### Crystals of space group P4_12_12: elastic constant C13, lattice parameter c and Young's modulus

To get a feel for how such data can be read, we start from a table of 7 crystals of space group P4_12_12. Their elastic constant C13, lattice parameter c and Young's modulus were calculated with PBEsol in VASP 6.6.1.

| crystal | C13 (GPa) | c (Å) | Young's modulus (GPa) |
|---|---|---|---|
| CO2 | 62.0 | 5.60 | 307 |
| LiScO2 | 58.7 | 6.58 | 54 |
| SiS2 | 17.0 | 7.91 | 50 |
| LiAlO2 | 72.3 | 6.26 | 128 |
| GeO2 | 10.3 | 7.19 | 51 |
| LiInO2 | 53.5 | 6.62 | 59 |
| SiSe2 | 15.2 | 8.38 | 40 |

In most cases, the crystal with the higher Young's modulus of a pair is also the one whose lattice parameter c is smaller, so one property tends to fall as the other rises. Not every pair follows the trend, however. LiInO2 has a higher Young's modulus than LiScO2, with 59 GPa compared with 54 GPa, but its lattice parameter c of 6.62 Å is larger than the 6.58 Å of LiScO2.